# Sheets that contain selenium with their calculated mean nearest-neighbour distance, minimum direct gap, interlayer binding energy and layer spacing

For each of 18 sheets that contain selenium, the table shows the mean nearest-neighbour distance, minimum direct gap, interlayer binding energy and layer spacing. These figures were computed with PBE+D3(BJ), using GPAW.

<table>
<tr><th>crystal</th><th>form</th><th>mean nearest-neighbour distance (Å)</th><th>minimum direct gap (eV)</th><th>binding energy of the two layers (J/m²)</th><th>layer spacing (Å)</th></tr>
<tr><td>In2SeS</td><td>turned 180°, Se over S</td><td>2.59</td><td>1.39</td><td>0.19</td><td>8.95</td></tr>
<tr><td>GaInSeS</td><td>parallel, S over Se</td><td>2.51</td><td>1.42</td><td>0.19</td><td>8.72</td></tr>
<tr><td>Ga2TeSe</td><td>parallel, Te over Se</td><td>2.52</td><td>0.92</td><td>0.19</td><td>8.86</td></tr>
<tr><td>GaSe</td><td>turned 180°, Se over Se</td><td>2.47</td><td>1.74</td><td>0.20</td><td>8.62</td></tr>
<tr><td>Bi2Se3</td><td>turned 180°, Se over Se</td><td>2.90</td><td>0.80</td><td>0.22</td><td>10.58</td></tr>
<tr><td>SbAsTeSe2</td><td>parallel, Se over Se</td><td>2.77</td><td>0.52</td><td>0.24</td><td>10.42</td></tr>
<tr><td>Ga2SeS</td><td>turned 180°, S over a hollow</td><td>2.42</td><td>1.69</td><td>0.29</td><td>7.81</td></tr>
<tr><td>In2TeSe</td><td>turned 180°, Se over In</td><td>2.75</td><td>0.91</td><td>0.30</td><td>8.59</td></tr>
<tr><td>InSe</td><td>parallel, Se over a hollow</td><td>2.66</td><td>1.15</td><td>0.30</td><td>8.33</td></tr>
<tr><td>SnSeS</td><td>parallel, S over S</td><td>2.64</td><td>1.20</td><td>0.33</td><td>5.92</td></tr>
<tr><td>Y2Te2Se</td><td>parallel, Te over Y</td><td>2.96</td><td>1.29</td><td>0.33</td><td>10.21</td></tr>
<tr><td>WSeS</td><td>parallel, Se over S</td><td>2.45</td><td>1.15</td><td>0.37</td><td>6.84</td></tr>
<tr><td>WSe2</td><td>parallel, Se over Se</td><td>2.54</td><td>1.66</td><td>0.37</td><td>7.02</td></tr>
<tr><td>WTeSe</td><td>turned 180°, Te over Se</td><td>2.60</td><td>0.93</td><td>0.39</td><td>7.27</td></tr>
<tr><td>HfSe2</td><td>parallel, Se over a deeper Se</td><td>2.67</td><td>1.41</td><td>0.41</td><td>6.11</td></tr>
<tr><td>PtSeS</td><td>parallel, S over Pt</td><td>2.44</td><td>1.13</td><td>0.44</td><td>5.47</td></tr>
<tr><td>MoSe2</td><td>turned 180°, Se over a hollow</td><td>2.53</td><td>1.51</td><td>0.49</td><td>6.43</td></tr>
<tr><td>PtSe2</td><td>turned 180°, Se over a deeper Se</td><td>2.52</td><td>1.06</td><td>0.52</td><td>5.30</td></tr>
</table>

Crystals that contain gallium, 4 in all, average 0.22 J/m² in interlayer binding energy, against 0.35 J/m² for the rest. There is a broad trend in the table. A higher interlayer binding energy tends to go with a smaller layer spacing, though not in every case. Not every crystal fits. SbAsTeSe2 has the higher interlayer binding energy (0.24 J/m², against 0.19 J/m² for GaInSeS) but the larger layer spacing (10.42 Å, against 8.72 Å).